Using VASP and SCAN, we calculated the formation energy and density of states near the Fermi level for 16 crystals that contain sulfur, and the table shows the results.

<table>
<tr><th>crystal</th><th>structure</th><th>formation energy (eV/atom)</th><th>DOS within 0.2 eV of the Fermi level (states/eV per atom)</th></tr>
<tr><td>Sc2SeS</td><td>R-3m</td><td>-1.97</td><td>0.49</td></tr>
<tr><td>BaTiS3</td><td>cubic perovskite</td><td>-1.89</td><td>0.16</td></tr>
<tr><td>HfSnSO</td><td>P3m1</td><td>-1.56</td><td>0.71</td></tr>
<tr><td>Sc2GeS</td><td>R-3m</td><td>-1.52</td><td>0.26</td></tr>
<tr><td>NbS</td><td>NiAs type</td><td>-1.00</td><td>0.65</td></tr>
<tr><td>VS</td><td>NiAs type</td><td>-0.98</td><td>0.73</td></tr>
<tr><td>TaS</td><td>NiAs type</td><td>-0.71</td><td>0.57</td></tr>
<tr><td>InS</td><td>rock salt</td><td>-0.52</td><td>0.47</td></tr>
<tr><td>GaInS2</td><td>P4/mmm</td><td>-0.44</td><td>0.33</td></tr>
<tr><td>Li6CS</td><td>P-6m2</td><td>-0.37</td><td>0.09</td></tr>
<tr><td>NiS</td><td>NiAs type</td><td>-0.35</td><td>0.64</td></tr>
<tr><td>Cd4Te3S</td><td>Pm-3m</td><td>-0.34</td><td>0.40</td></tr>
<tr><td>IrS2</td><td>rutile</td><td>-0.27</td><td>0.80</td></tr>
<tr><td>SnS</td><td>P4_2/mmc</td><td>-0.12</td><td>0.51</td></tr>
<tr><td>SbS</td><td>NiAs type</td><td>0.10</td><td>0.44</td></tr>
<tr><td>SiH2S</td><td>P4/mmm</td><td>0.15</td><td>0.18</td></tr>
</table>

Of all the crystals here, SiH2S has the highest formation energy (0.15 eV/atom) and Sc2SeS the lowest (-1.97 eV/atom). In this table, density of states near the Fermi level and formation energy show no clear connection.